Films with (11-20) faces that contain silver: surface energy and mean nearest-neighbour distance

Calculations with PBEsol, performed in the unnamed code, provide the surface energy and mean nearest-neighbour distance of the 11 films with (11-20) faces that contain silver gathered in the following table.

| crystal | crystal structure | film | surface energy (J/m²) | mean nearest-neighbour distance (Å) |
|---|---|---|---|---|
| CuAgI2(11-20) | P3m1 | 6.5 Å | 0.1 | 2.582 |
| AlAgS2(11-20) | P3m1 | 8.7 Å | 0.5 | 2.318 |
| BaAgBi(11-20) | P6_3/mmc | 9.8 Å | 0.7 | 2.990 |
| Li4InAg2Bi(11-20) | R3m | 9.3 Å | 0.7 | 2.740 |
| AgPtBi2(11-20) | P-3m1 | 8.9 Å | 0.8 | 2.760 |
| In2AgAuO4(11-20) | P-6m2 | 4.9 Å | 1.0 | 2.033 |
| InAgO2(11-20) | R-3m | 4.9 Å | 1.0 | 2.040 |
| Al2CuAg(11-20) | P-6m2 | 5.7 Å | 1.1 | 2.491 |
| Ag(11-20) | P6_3/mmc | 7.2 Å | 1.2 | 2.780 |
| ThAg2(11-20) | P6/mmm | 7.2 Å | 1.5 | 2.906 |
| CoCuAg(11-20) | P3m1 | 4.0 Å | 1.6 | 2.434 |

At one end of the range stands CoCuAg(11-20), with a surface energy of 1.6 J/m², and at the other CuAgI2(11-20), with 0.1 J/m². Within this table, the surface energy and the mean nearest-neighbour distance show no clear relation to each other.